### Table of ionisation energy, electron affinity and minimum direct gap for films with (11-20) faces

For 8 films with (11-20) faces, the ionisation energy, electron affinity and minimum direct gap were calculated with PBE using SIESTA. The results are given in the table. Prior to these calculations, the crystal structures were relaxed with PBEsol.

```
crystal            crystal structure             film  ionisation energy (eV)  electron affinity (eV)  minimum direct gap (eV)
SrMoSnO6(11-20)                 P312            8.0 Å                     6.9                   5.488                     1.45
Ga4InAs2P3(11-20)                R3m            6.0 Å                     5.1                   4.740                     0.61
MgHgTeSe(11-20)                  R3m           11.1 Å                     5.4                   4.091                     1.27
MgZnTe2(11-20)                   R3m            8.8 Å                     5.5                   3.054                     2.41
Ge(11-20)                   P6_3/mmc  6.0 Å, H-capped                     4.9                   2.742                     2.46
NaS(11-20)                  P6_3/mmc           11.1 Å                     3.9                   2.658                     1.28
Na2Li2TeSe(11-20)                R3m           11.8 Å                     4.4                   2.003                     2.40
Sc2O3(11-20)                   P-3m1           10.1 Å                     4.7                   1.525                     3.17
```

- The electron affinity tends to increase with the ionisation energy: crystals whose ionisation energy is higher mostly have a larger electron affinity.
- MgZnTe2(11-20) and Ga4InAs2P3(11-20) do not follow this trend. MgZnTe2(11-20) has the higher ionisation energy (5.5 eV against 5.1 eV), but its electron affinity is smaller (3.054 eV against 4.740 eV).
- The largest electron affinity in the table is found for SrMoSnO6(11-20), with 5.488 eV. The smallest electron affinity is that of Sc2O3(11-20), with 1.525 eV.